For each of 9 crystals that contain silicon, the file records the volume per atom and formation energy as calculated with LAK using VASP 6.6.1.

```
crystal      structure  volume per atom (Å³)  formation energy (eV/atom)
SiGeSn2O8         C2/m                10.413                       -2.11
GeSiC2             R3m                11.399                        0.06
Ga3Ir4Si         Im-3m                14.003                       -0.37
Nb2Mo2Si7Ge       P4mm                14.455                       -0.31
WSi               Cmmm                14.565                        0.34
NaSiNO             R3m                16.456                       -0.71
SiSn         CsCl type                21.176                        0.93
CaSi2        CdI2 type                21.656                       -0.31
BaMgSi          P4/nmm                28.601                       -0.40
```

Within this table, formation energy and volume per atom show no clear relationship. At 28.601 Å³, the volume per atom of BaMgSi is the largest in the table, whereas that of SiGeSn2O8, at 10.413 Å³, is the smallest.